For 15 lead-doped crystals, the distance to the site's neighbours and change in volume per atom were calculated with PBE in GPAW and are given below.

<table>
<tr><th>crystal</th><th>crystal structure</th><th>defect</th><th>mean distance to neighbours (Å)</th><th>change in volume (%)</th></tr>
<tr><td>Na2LiAlH6</td><td>Fm-3m</td><td>Pb-doped, cell of 40 atoms</td><td>2.15</td><td>13.6</td></tr>
<tr><td>Al4C3</td><td>R-3m</td><td>Pb-doped, cell of 28 atoms</td><td>2.18</td><td>4.8</td></tr>
<tr><td>LiH</td><td>rock salt</td><td>Pb-doped, cell of 54 atoms</td><td>2.32</td><td>7.1</td></tr>
<tr><td>HfTiN2</td><td>Cmmm</td><td>Pb-doped, cell of 24 atoms</td><td>2.43</td><td>5.9</td></tr>
<tr><td>AlInP2</td><td>R3m</td><td>Pb-doped, cell of 28 atoms</td><td>2.69</td><td>1.5</td></tr>
<tr><td>GaAlAs2</td><td>Cm</td><td>Pb-doped, cell of 24 atoms</td><td>2.75</td><td>3.9</td></tr>
<tr><td>GaAs</td><td>zinc blende</td><td>Pb-doped, cell of 32 atoms</td><td>2.76</td><td>3.0</td></tr>
<tr><td>Al2Ga3In3As8</td><td>P3m1</td><td>Pb-doped, cell of 48 atoms</td><td>2.79</td><td>1.6</td></tr>
<tr><td>Ga2Se3</td><td>Cc</td><td>Pb-doped, cell of 30 atoms</td><td>2.82</td><td>3.2</td></tr>
<tr><td>AlGa2SbAs2</td><td>P3m1</td><td>Pb-doped, cell of 24 atoms</td><td>2.83</td><td>3.5</td></tr>
<tr><td>AlInSbP</td><td>Pmm2</td><td>Pb-doped, cell of 32 atoms</td><td>2.85</td><td>1.3</td></tr>
<tr><td>AlGa2InSb4</td><td>Pm</td><td>Pb-doped, cell of 32 atoms</td><td>2.95</td><td>1.1</td></tr>
<tr><td>Al4CuPt</td><td>I422</td><td>Pb-doped, cell of 24 atoms</td><td>3.13</td><td>3.2</td></tr>
<tr><td>AuPtSn4</td><td>R-3m</td><td>Pb-doped, cell of 24 atoms</td><td>3.18</td><td>0.7</td></tr>
<tr><td>Tl3Br2Cl</td><td>P-6m2</td><td>Pb-doped, −2.4% biaxial strain in the (0001) plane, cell of 24 atoms</td><td>3.19</td><td>−0.2</td></tr>
</table>

Pb-doped Na2LiAlH6 marks the upper end of the change in volume per atom range with 13.6 %, and Pb-doped Tl3Br2Cl the lower end with −0.2 %. Change in volume per atom and distance to the site's neighbours mostly move in opposite directions in this set.

Compare Pb-doped AlGa2SbAs2 and Pb-doped AlInP2: change in volume per atom 3.5 % and 1.5 %, distance to the site's neighbours 2.83 Å and 2.69 Å. Despite the larger change in volume per atom, Pb-doped AlGa2SbAs2 has the larger distance to the site's neighbours. The 4 crystals that contain indium have a mean change in volume per atom of 1.4 %. For the others, the mean is 4.4 %.